This entry gives mean nearest-neighbour distance and density for 13 crystals of space group P1. The values come from PET-OMat-S+D3(BJ) calculations in UPET 0.3.1. Mean atomic mass does not depend on the calculations. The formula fixes it.

| crystal | mean nearest-neighbour distance (Å) | mean atomic mass (u) | density (g/cm³) |
|---|---|---|---|
| Ta3VO10 | 1.863 | 54 | 7.661 |
| In4Sb4Te10SeS | 2.874 | 117 | 6.527 |
| In2Sb2Te5S | 2.837 | 114 | 6.409 |
| AlIn3Se4 | 2.566 | 86 | 5.581 |
| In7Sb3As3P | 2.659 | 102 | 5.503 |
| Ga7Sb3As3P | 2.471 | 79 | 5.295 |
| SnSeS | 2.625 | 77 | 5.243 |
| ZrHfS4 | 2.540 | 66 | 5.084 |
| AlGa2SbAs2 | 2.487 | 73 | 4.891 |
| HfSiCO6 | 1.528 | 35 | 4.856 |
| YTaBr7Cl | 2.535 | 86 | 4.467 |
| Al7Sb3As3P | 2.471 | 58 | 3.866 |
| Zr2Br5Cl3 | 2.489 | 69 | 3.699 |

A higher mean atomic mass mostly goes with a larger mean nearest-neighbour distance in this table. An example that breaks the trend is Ga7Sb3As3P, whose mean atomic mass of 79 u is higher than the 66 u of ZrHfS4, but whose mean nearest-neighbour distance of 2.471 Å is smaller than the 2.540 Å of ZrHfS4. Mean nearest-neighbour distance ranges from 1.528 Å for HfSiCO6 to 2.874 Å for In4Sb4Te10SeS.

Some of these crystals exist only on paper. Calculations of this kind cannot tell which ones can be made.